### Computed band gaps for a set of crystals of four elements

Calculations with PBE+D3(BJ) in SIESTA gave the band gaps of the 8 crystals of four elements shown below. Prior to the calculations, each structure was relaxed using PBEsol. The mean atomic mass is not a computed result. It follows from the chemical formula. PBE+D3(BJ) usually underestimates band gaps relative to measurement.

\begin{tabular}{lrr}
\hline
crystal & mean atomic mass (u) & band gap (eV) \\
\hline
In3SbAsP (Cm) & 95.4 & 0.0 \\
SiGeN2O (Cc) & 28.9 & 3.9 \\
K2GaAgF6 (Fm-3m) & 37.0 & 2.1 \\
Al4GaIn5P10 (Pm) & 53.1 & 1.3 \\
CsRbPb2Br6 (P4/mmm) & 111.2 & 1.5 \\
CsRbPb2I6 (P4/mmm) & 139.4 & 1.2 \\
RbCOF3 (P2\_1/c) & 28.4 & 6.5 \\
Be2CdHgS4 (P3m1) & 57.4 & 1.1 \\
\hline
\end{tabular}

Crystals with a larger band gap tend to have a lower mean atomic mass. The trend does not hold for CsRbPb2Br6 against Be2CdHgS4. Although CsRbPb2Br6 has a larger band gap, 1.5 eV compared with 1.1 eV, its mean atomic mass of 111.2 u is higher than the 57.4 u of Be2CdHgS4.